Table of distance to the site's neighbours and change in volume per atom for point defects in crystals that contain silicon

The table lists the distance to the site's neighbours and change in volume per atom of 9 point defects in crystals that contain silicon, calculated with LDA in VASP.

| crystal | crystal structure | defect | mean distance to neighbours (Å) | change in volume (%) |
|---|---|---|---|---|
| V3Si | P4_2/mmc | 16.7% Ta, +1.5% biaxial strain in the (001) plane | 2.748 | 3.72 |
| WMoSi3Ge | P4mm | 8.33% Zn, +2% biaxial strain in the (001) plane | 2.670 | 0.71 |
| PdPtSi2 | Pmn2_1 | Ge-doped, cell of 32 atoms | 2.625 | 0.53 |
| MoSiGe | Pmn2_1 | 25% W | 2.617 | 0.15 |
| Si2Ge2SnC | P3m1 | Bi-doped, cell of 24 atoms | 2.436 | 1.99 |
| Si4SnC5 | R3m | As-doped, cell of 40 atoms | 2.259 | 3.53 |
| Si3Ge4Sn | Cm | 8.33% B | 2.132 | -2.76 |
| Si5GeN8 | I-4 | Sb-doped, cell of 28 atoms | 2.092 | 4.79 |
| Si2CO6 | C2 | 4.17% N | 1.393 | 0.58 |

The distance to the site's neighbours does not follow the change in volume per atom in any clear way here. The distance to the site's neighbours ranges from 1.393 Å for Si2CO6 with 4.17% N to 2.748 Å for V3Si with 16.7% Ta. The 3 crystals that contain carbon have a mean distance to the site's neighbours of 2.029 Å. The others average 2.481 Å.